Computed transverse speed of sound and density for crystals of space group Cmcm

Calculated transverse speed of sound and density for 12 crystals of space group Cmcm follow. Method: MACE-MPA-0, program: MACE 0.3.16.

| crystal | transverse speed of sound (km/s) | density (g/cm³) |
|---|---|---|
| WSiSn | 2.99 | 11.22 |
| CsYHgS3 | 1.84 | 4.77 |
| CaCoSO | 2.67 | 3.76 |
| ThAu | 1.06 | 13.48 |
| ThRh | 1.57 | 11.86 |
| CsAgO | 1.27 | 4.63 |
| MgTeO4 | 2.79 | 4.34 |
| Hf2ZnO5 | 2.62 | 7.58 |
| CsCaI3 | 1.28 | 3.99 |
| Li2SeO4 | 2.68 | 3.24 |
| GdYCuO4 | 2.95 | 6.88 |
| RbCaYTe3 | 1.34 | 4.18 |

No clear link between density and transverse speed of sound appears in these data. The highest transverse speed of sound in the table belongs to WSiSn (2.99 km/s), the lowest to ThAu (1.06 km/s). For the 3 crystals that contain caesium, the mean transverse speed of sound comes to 1.46 km/s. The other crystals give 2.30 km/s. These calculations do not show whether every one of these crystals can be made. Some exist only on paper.